# Band gap and ionisation energy in films with (100) faces

For 11 films with (100) faces I computed the band gap and ionisation energy using PBE as implemented in Quantum ESPRESSO. The values are collected below.

```
crystal        crystal structure    film  band gap (eV)  ionisation energy (eV)
TlBiSeS(100)                C2/m  22.6 Å            0.7                   4.186
SnO2(100)                   Pbcn   7.2 Å            1.3                   7.926
Mg5ZnO6(100)                C2/m  12.8 Å            3.1                   5.103
Cu3I2Br(100)                Imm2   8.5 Å            1.5                   4.755
Zn3SO2(100)                 Imm2   7.0 Å            1.8                   6.079
Na4ZrCO6(100)                 C2  14.0 Å            2.9                   4.420
Al4GaP5(100)                 I-4  17.4 Å            0.9                   5.582
GaInP2(100)               Pmn2_1   4.0 Å            2.0                   5.688
YScO3(100)                  Pnma   5.7 Å            3.1                   5.654
AlNO4(100)                   I-4   9.2 Å            2.7                   7.326
TeO3(100)                   Pnma  13.2 Å            0.4                   8.884
```

The highest ionisation energy here belongs to TeO3(100), at 8.884 eV. At the other end is TlBiSeS(100), with 4.186 eV. As far as I can tell, the band gap and the ionisation energy vary independently in this table. Mean ionisation energy: 6.485 eV over the 7 crystals that contain oxygen, 5.053 eV over the rest.